Using tblite 0.8.0 with GFN1-xTB, we calculated the change in volume per atom and distance to the site's neighbours of 12 point defects in crystals that contain titanium, and the results are collected in the table.

| crystal | crystal structure | defect | change in volume (%) | mean distance to neighbours (Å) |
|---|---|---|---|---|
| Ti7C3N4 | R3m | 25% S | 8.996 | 2.519 |
| TiO | P-62m | 11.1% Pb | 5.635 | 2.515 |
| Ti4C3N | R-3m | P-doped, cell of 32 atoms | 4.039 | 2.324 |
| TiC | P6_3/mmc | P-doped, cell of 32 atoms | 3.724 | 2.344 |
| Ti5C2N3 | C2/m | Pb-doped, cell of 30 atoms | 1.328 | 2.253 |
| Ti3CN2 | P-3m1 | 5.56% B | 0.697 | 2.142 |
| Ti4MoN5 | C2/m | C-doped, cell of 30 atoms | 0.305 | 2.128 |
| Ti2CN | Imm2 | 12.5% O | 0.298 | 2.216 |
| Ti2C | R-3m | O-doped, cell of 36 atoms | -0.097 | 2.144 |
| Ti | fcc | Sn-doped, cell of 27 atoms | -0.238 | 2.988 |
| TiMoSe4 | P-6m2 | 6.25% As | -3.050 | 2.642 |
| TiN | rock salt | 6.25% Nb | -4.458 | 2.160 |

At 2.988 Å, the distance to the site's neighbours of Sn-doped Ti is the largest listed. C-doped Ti4MoN5 sits at the other end with 2.128 Å. Between distance to the site's neighbours and change in volume per atom, the table shows no evident link. The 7 crystals that contain nitrogen have a mean distance to the site's neighbours of 2.249 Å, the others one of 2.527 Å.